## Calculated transverse speed of sound, shear modulus and product of resistivity and mean free path for crystals of three elements

We calculate the transverse speed of sound, shear modulus and product of resistivity and mean free path of 10 crystals of three elements with PBEsol in the unnamed code and collect the values in the table below.

```
crystal                transverse speed of sound (km/s)  shear modulus (GPa)  resistivity × mean free path (×10⁻¹⁶ Ω m²)
CoPtSi (half-Heusler)                             2.616                   79                                        8.85
TiAl2Rh (P-6m2)                                   3.659                   76                                        9.28
Al2AsP (R-3m)                                     3.527                   49                                       14.05
In3Ni2Ag (Cmmm)                                   2.238                   43                                       11.63
ZrHfC2 (P4/mmm)                                   4.278                  179                                       29.83
Ta3AlC (Pm-3m)                                    1.164                   17                                        8.68
TiAl2Cu (P-6m2)                                   3.971                   74                                       15.37
AlCuAg (half-Heusler)                             1.171                    9                                        6.95
MoSiGe (Fdd2)                                     3.602                  101                                       36.93
Li2TiAl (Heusler)                                 4.392                   49                                       14.44
```

Of all entries, MoSiGe reaches the largest product of resistivity and mean free path (36.93 ×10⁻¹⁶ Ω m²), while AlCuAg stays at the smallest (6.95 ×10⁻¹⁶ Ω m²). The table shows a tendency for the product of resistivity and mean free path to increase with the transverse speed of sound. Li2TiAl breaks the pattern relative to MoSiGe. Its transverse speed of sound is higher (4.392 km/s against 3.602 km/s), and still its product of resistivity and mean free path is smaller (14.44 ×10⁻¹⁶ Ω m² against 36.93 ×10⁻¹⁶ Ω m²). Of the crystals, 6 contain aluminium. Their mean product of resistivity and mean free path is 11.46 ×10⁻¹⁶ Ω m², compared with 21.81 ×10⁻¹⁶ Ω m² for the rest. The transverse speed of sound barely separates TiAl2Rh (3.659 km/s) from MoSiGe (3.602 km/s), while the product of resistivity and mean free path does: 9.28 ×10⁻¹⁶ Ω m² against 36.93 ×10⁻¹⁶ Ω m².